# Tabulated distance to the site's neighbours and change in volume per atom of point defects in crystals that contain tellurium

The following table contains calculated values of the distance to the site's neighbours and change in volume per atom for 8 point defects in crystals that contain tellurium. The calculations were performed in SevenNet 0.13.0 with SevenNet-0.

```json
[
  {"crystal": "HgTe", "crystal structure": "zinc blende", "defect": "6.25% I", "mean distance to neighbours (Å)": 3.23, "change in volume (%)": 1.071},
  {"crystal": "Mg5Te3Se2", "crystal structure": "R-3m", "defect": "In-doped, cell of 30 atoms", "mean distance to neighbours (Å)": 3.02, "change in volume (%)": 1.594},
  {"crystal": "MgTe", "crystal structure": "zinc blende", "defect": "I-doped, cell of 32 atoms", "mean distance to neighbours (Å)": 2.93, "change in volume (%)": 0.116},
  {"crystal": "ZnTe", "crystal structure": "R3m", "defect": "12.5% Cl, +2% biaxial strain in the (111) plane", "mean distance to neighbours (Å)": 2.93, "change in volume (%)": -0.112},
  {"crystal": "MgCdTe2", "crystal structure": "P3m1", "defect": "Cl-doped, cell of 36 atoms", "mean distance to neighbours (Å)": 2.91, "change in volume (%)": -0.487},
  {"crystal": "Zn3HgTe4", "crystal structure": "P3m1", "defect": "16.7% Al", "mean distance to neighbours (Å)": 2.72, "change in volume (%)": 1.132},
  {"crystal": "InTe", "crystal structure": "I4/mcm", "defect": "25% Al", "mean distance to neighbours (Å)": 2.67, "change in volume (%)": -2.394},
  {"crystal": "HgZnTe2", "crystal structure": "P3m1", "defect": "As-doped, cell of 36 atoms", "mean distance to neighbours (Å)": 2.52, "change in volume (%)": -1.439}
]
```

Of the crystals in the table, HgTe with 6.25% I has the largest distance to the site's neighbours, at 3.23 Å, and As-doped HgZnTe2 has the smallest, at 2.52 Å. In general, crystals with a larger change in volume per atom also have a larger distance to the site's neighbours, although the relation is not strict. One exception is Zn3HgTe4 with 16.7% Al, compared with ZnTe with 12.5% Cl. Although the change in volume per atom of Zn3HgTe4 with 16.7% Al is larger (1.132 % against −0.112 %), its distance to the site's neighbours (2.72 Å) is smaller than that of ZnTe with 12.5% Cl (2.93 Å). For the 3 crystals in the table that contain zinc, the mean distance to the site's neighbours amounts to 2.72 Å. The remaining crystals average 2.95 Å.